**Point defects in crystals that contain indium: change in volume per atom and distance to the site's neighbours**

The table below lists the change in volume per atom and distance to the site's neighbours of 10 point defects in crystals that contain indium, all calculated with r2SCAN in the unnamed plane-wave code.

```
crystal     crystal structure                      defect  change in volume (%)  mean distance to neighbours (Å)
AlGa2InSe6                 R3  Hg-doped, cell of 30 atoms                  1.65                           2.7859
GaIn3P4                  Amm2                    6.25% Se                  1.80                           2.6865
CuInS2                  I-42d                    12.5% Mo                  2.06                           2.3117
Sc6InCd                 P-6m2  Ta-doped, cell of 24 atoms                 -1.59                           3.1187
InAs              zinc blende                     12.5% B                 -7.30                           2.2468
In2Ag2Se3S                 C2  Cd-doped, cell of 32 atoms                 -0.27                           2.6136
GaIn3Te4                I-42m  Ge-doped, cell of 32 atoms                 -0.06                           2.7366
In2Si2O7                 C2/m  Fe-doped, cell of 44 atoms                  1.12                           1.7975
In                     I4/mmm  Nb-doped, cell of 32 atoms                 -2.78                           3.1652
Y3In2N5                  R-3m  Cd-doped, cell of 30 atoms                  0.49                           2.4561
```

In this set, no crystal has a distance to the site's neighbours above that of Nb-doped In (3.1652 Å), and none has one below that of Fe-doped In2Si2O7 (1.7975 Å). Knowing the change in volume per atom of a crystal here tells us little about its distance to the site's neighbours.